Calculated electron affinity, band gap and ionisation energy of sheets that contain hafnium

Collected here are the electron affinity, band gap and ionisation energy of 14 sheets that contain hafnium. None of the values is taken from experiment, since each was obtained in an HSE06@PBE calculation with GPAW 26.7.0. All calculations start from crystal structures that had been relaxed beforehand with PBE+D3(BJ).

```
crystal                      form  electron affinity (eV)  band gap (eV)  ionisation energy (eV)
Zr3HfS8                  2 layers                    4.92            2.0                     6.9
ZrHf2S6              single layer                    4.81            2.1                     6.9
HfS2        turned 180°, S over S                    4.90            2.0                     6.9
HfSn2SeS5            single layer                    5.26            1.4                     6.7
HfS3                 single layer                    4.44            2.0                     6.5
ZrHfSeS3                 2 layers                    4.84            1.6                     6.5
HfSn3Se8                 3 layers                    5.59            0.8                     6.4
ZrHf3Se4S4           single layer                    4.66            1.5                     6.2
ZrHf2Se3S3               3 layers                    4.76            1.4                     6.2
Hf4Se5S3             single layer                    4.66            1.5                     6.1
ZrHfSe3S             single layer                    4.73            1.4                     6.1
Hf2Se3S                  3 layers                    4.77            1.3                     6.0
Zr2HfSe6             single layer                    4.70            1.2                     5.9
HfSe2                    5 layers                    4.76            1.1                     5.9
```

As a rule, though not without exceptions, the crystals with a larger band gap are also those with a higher ionisation energy. One pair that departs from this trend is Hf4Se5S3 and HfSn3Se8. Although the band gap of Hf4Se5S3 is larger (1.5 eV compared with 0.8 eV), its ionisation energy of 6.1 eV is lower than the 6.4 eV found for HfSn3Se8.